**Calculated defect formation energy, maximum gap near the Fermi level and maximum shift of a host atom of sulfur vacancies**

Using PBEsol in VASP, we obtain the defect formation energy, maximum gap near the Fermi level and maximum shift of a host atom of 7 sulfur vacancies. The table below lists the results.

| crystal | crystal structure | defect | defect formation energy (eV) | max. gap near the Fermi level (eV) | max. shift of a host atom (Å) |
|---|---|---|---|---|---|
| LiSbS2 | I4_1/amd | S vacancy, cell of 31 atoms | 1.6 | 0.32 | 0.42 |
| ZnCd2HgS4 | P3m1 | S vacancy (next to 1 Cd and 3 Hg), cell of 31 atoms | 1.7 | 0.84 | 0.57 |
| AlInS3 | P6_3/mmc | S vacancy (4-fold site), cell of 29 atoms | 1.9 | 1.00 | 0.99 |
| PdS2 | – | S vacancy, sheet, cell of 23 atoms | 2.3 | 0.62 | 0.57 |
| ZnCdSeS | R3m | S vacancy, cell of 27 atoms | 2.4 | 1.81 | 0.58 |
| Hf2SnS6 | – | S vacancy (next to 3 Hf), sheet, cell of 26 atoms | 2.6 | 1.07 | 0.51 |
| Zn3Cd2Se2S3 | R3m | S vacancy (site 2 of 3), cell of 29 atoms | 3.1 | 1.37 | 0.78 |

In most cases, a crystal with a larger maximum gap near the Fermi level also has a higher defect formation energy. The S vacancy in ZnCd2HgS4 and the S vacancy in PdS2 go against this tendency: the S vacancy in ZnCd2HgS4 has the larger maximum gap near the Fermi level (0.84 eV against 0.62 eV), yet its defect formation energy is lower (1.7 eV against 2.3 eV). All defects here carry no charge. Their energies assume exchange of atoms with the pure elements.